We start from 8 crystals of space group I-4. For each of them the table gives the maximum zone-centre phonon frequency without LO shift and band gap, calculated at the PBEsol level with the unnamed code.

| crystal | max. phonon at Γ, no LO shift (cm⁻¹) | band gap (eV) |
|---|---|---|
| ZnAg2GeTe4 | 211.9 | 0.00 |
| MgAg2GeSe4 | 274.4 | 0.41 |
| ZnCu2PbS4 | 305.7 | 0.00 |
| In2AgAuS4 | 308.2 | 0.00 |
| NbPS4 | 435.5 | 0.00 |
| ZnCu2SiS4 | 481.2 | 1.59 |
| InAg2BS4 | 606.4 | 0.96 |
| SrCaTiPbO6 | 737.7 | 1.81 |

Compare the band gap with the maximum zone-centre phonon frequency without LO shift: where one is larger, the other is usually higher too. MgAg2GeSe4 and NbPS4 go against this. The band gap is larger for MgAg2GeSe4 (0.41 eV) than for NbPS4 (0.00 eV), whereas the maximum zone-centre phonon frequency without LO shift of MgAg2GeSe4, 274.4 cm⁻¹, is lower than that of NbPS4, 435.5 cm⁻¹.